## Band gaps across crystals that contain indium

Here are the band gaps of 12 crystals that contain indium, as obtained from HSE06 calculations with the unnamed code. These runs start from structures that had already been relaxed with PBE. The mean atomic mass is not a calculated result. It follows directly from the chemical formula.

```
crystal            band gap (eV)  mean atomic mass (u)
YAlIn2N4 (Pmm2)             1.14                    50
InAlSb2 (P-4m2)             0.95                    96
Al2In3N5 (R3m)              1.40                    47
Y2Sc2InN5 (C2/m)            1.76                    45
AlIn2As2P (Imm2)            1.09                    73
Al2GaInO6 (R3)              4.53                    33
LiInTeSe (P3m1)             0.86                    82
Al3InO6 (R-3)               5.23                    29
Sc2GaInO6 (Cm)              4.62                    37
AlIn2N3 (P6_3mc)            1.40                    50
Mg2AlIn3S8 (R-3m)           2.57                    48
GaIn4P5 (I-4m2)             1.35                    68
```

- The extremes of the band gap are Al3InO6 at 5.23 eV and LiInTeSe at 0.86 eV.
- The mean atomic mass and the band gap tend to move in opposite directions in this table.
- The trend breaks for InAlSb2 and LiInTeSe. Although InAlSb2 has the higher mean atomic mass of the two (96 u and 82 u), its band gap is larger, at 0.95 eV against 0.86 eV.
- Split the table into the 3 crystals that contain oxygen and the others: the mean band gap is 4.79 eV for the first group and 1.39 eV for the second.